Listed here are 18 point defects in crystals that contain tungsten with their change in volume per atom, maximum gap near the Fermi level and distance to the site's neighbours, all calculated with PBE+D3(BJ) using VASP 6.6.1.

```
crystal     crystal structure                                                                defect  change in volume (%)  max. gap near the Fermi level (eV)  mean distance to neighbours (Å)
WMoSe2S2                 P3m1  Cl-doped, +1.5% biaxial strain in the (0001) plane, cell of 24 atoms                -0.133                               0.520                             2.51
WMo2Se3S3                  Cm                                            Br-doped, cell of 27 atoms                 0.027                               0.611                             2.61
WSe2                 P6_3/mmc   V-doped, −4.5% biaxial strain in the (0001) plane, cell of 24 atoms                -0.707                               0.637                             2.46
W2Se3S                 Pmn2_1                                                              8.33% Sb                 0.924                               0.732                             2.75
WMoS4                     R3m                                            As-doped, cell of 24 atoms                -0.802                               0.629                             2.53
WMoTe2S2                 P3m1                                            Cl-doped, cell of 24 atoms                 0.440                               0.276                             2.50
W4Te3Se5                 P3m1                                            Bi-doped, cell of 36 atoms                 1.085                               0.483                             2.86
WSeS                    P-6m2                                            Mo-doped, cell of 24 atoms                -0.080                               0.772                             2.42
WMoSe4                   Pmma                                             P-doped, cell of 24 atoms                -1.475                               0.428                             2.41
W4Se5S3                  P3m1                                            Ta-doped, cell of 36 atoms                 0.407                               0.636                             2.56
WS2                       R3m                                                               8.33% V                -1.164                               0.843                             2.35
W2SeS3                   Pmm2                                            Cr-doped, cell of 24 atoms                -1.035                               0.531                             2.34
W3MoSe3S5                  Cm                                                                 10% P                -0.824                               0.474                             2.42
WMo3Te4Se4               P3m1                                            Bi-doped, cell of 36 atoms                -0.022                               0.236                             2.88
WMoTeSe3                 P3m1                                                               16.7% P                -1.500                               0.216                             2.43
W3Se2S4                  P3m1                                             I-doped, cell of 36 atoms                 2.021                               0.485                             2.79
WMo3Se4S4                P3m1                                            Ta-doped, cell of 36 atoms                 0.462                               0.307                             2.55
W3MoSe8                  Pmm2                                            As-doped, cell of 24 atoms                -0.845                               0.527                             2.53
```

In this table the maximum gap near the Fermi level and the distance to the site's neighbours show no clear relation. For the 4 crystals that contain tellurium, the maximum gap near the Fermi level averages 0.303 eV. The remaining entries average 0.581 eV.